Below are the volume per atom, shear modulus and elastic constant C11 of 9 crystals of space group P3m1. The calculations used GFN1-xTB as implemented in tblite.

```
crystal     volume per atom (Å³)  shear modulus (GPa)  C11 (GPa)
Ga6SbAs2P3                 24.00                 28.9        102
Si2Ge                      22.72                 42.1        143
GaInAsP3                   22.68                 15.3        105
Al3As2P                    21.51                 31.1        118
Si5Ge3PbC3                 17.71                 43.9        167
Ge4SnC3                    15.99                 43.8        162
HfSi4C5                    12.28                 45.0        331
TaSi5C6                    11.71                101.5        350
HfV5CN5                     8.77                 75.5        323
```

Crystals with a higher shear modulus mostly have a higher elastic constant C11 as well. The tendency does not hold for Ga6SbAs2P3 and GaInAsP3. Although Ga6SbAs2P3 has a higher shear modulus (28.9 GPa against 15.3 GPa), its elastic constant C11 of 102 GPa is lower than the 105 GPa of GaInAsP3.